# Crystals with the hcp structure compared by lattice parameter a, maximum zone-centre phonon frequency without LO shift and density

For this comparison I took 18 crystals with the hcp structure and calculated their lattice parameter a, maximum zone-centre phonon frequency without LO shift and density with PBE, using VASP.

| crystal | a (Å) | max. phonon at Γ, no LO shift (cm⁻¹) | density (g/cm³) |
|---|---|---|---|
| Cs | 5.534 | 34 | 1.879 |
| Nb | 2.864 | 238 | 8.285 |
| Tl | 3.629 | 81 | 10.772 |
| In | 3.427 | 101 | 6.892 |
| Hf | 3.202 | 96 | 13.202 |
| Ti | 2.934 | 181 | 4.595 |
| Re | 2.774 | 111 | 20.710 |
| Pt | 2.761 | 169 | 20.591 |
| Y | 3.655 | 152 | 4.498 |
| Au | 2.922 | 132 | 18.160 |
| Na | 3.724 | 122 | 1.043 |
| W | 2.778 | 211 | 18.438 |
| Ni | 2.483 | 284 | 8.927 |
| Be | 2.268 | 697 | 1.891 |
| K | 4.668 | 73 | 0.878 |
| Sm | 3.817 | 86 | 6.466 |
| Ir | 2.747 | 195 | 21.891 |
| Ta | 2.903 | 185 | 16.026 |

I see a general tendency for the maximum zone-centre phonon frequency without LO shift to be lower when the lattice parameter a is larger. It is a tendency, not a law. Ti and Re break the pattern. With 2.934 Å, Ti has the larger lattice parameter a (against 2.774 Å for Re), while its maximum zone-centre phonon frequency without LO shift of 181 cm⁻¹ is higher than the 111 cm⁻¹ of Re. The largest lattice parameter a in the table belongs to Cs, at 5.534 Å, and the smallest to Be, at 2.268 Å. Measured volumes are usually slightly smaller than those from PBE, so the densities from PBE are slightly too low.